Using UPET with PET-MAD-S 1.6, we calculated the mean nearest-neighbour distance and surface energy of 11 films with (001) faces. Here are the numbers.

```
crystal       crystal structure    film  mean nearest-neighbour distance (Å)  surface energy (J/m²)
Al2CuPt(001)               P2_1   4.8 Å                               2.4580                    1.3
CaF2(001)                  Pnma  10.4 Å                               2.2659                    0.7
TiSiGe(001)                C2/c  10.8 Å                               2.5201                    1.7
MgF2(001)                rutile   7.7 Å                               1.9133                    1.2
TiSi2(001)                 Fddd   4.3 Å                               2.4550                    1.9
ZrTi2N3(001)               Immm  13.9 Å                               2.1077                    3.1
Na3AsS4(001)              I-43m  10.5 Å                               2.4337                    0.3
MgSe(001)             rock salt  10.9 Å                               2.6778                    0.4
PbCO3(001)                 Pnma  17.1 Å                               1.5382                    0.3
TiO2(001)              P4_2/mnm   4.4 Å                               1.8648                    2.3
ZrGe2(001)                 Cmcm   5.7 Å                               2.6158                    1.4
```

We see no clear link between the mean nearest-neighbour distance and the surface energy for these crystals.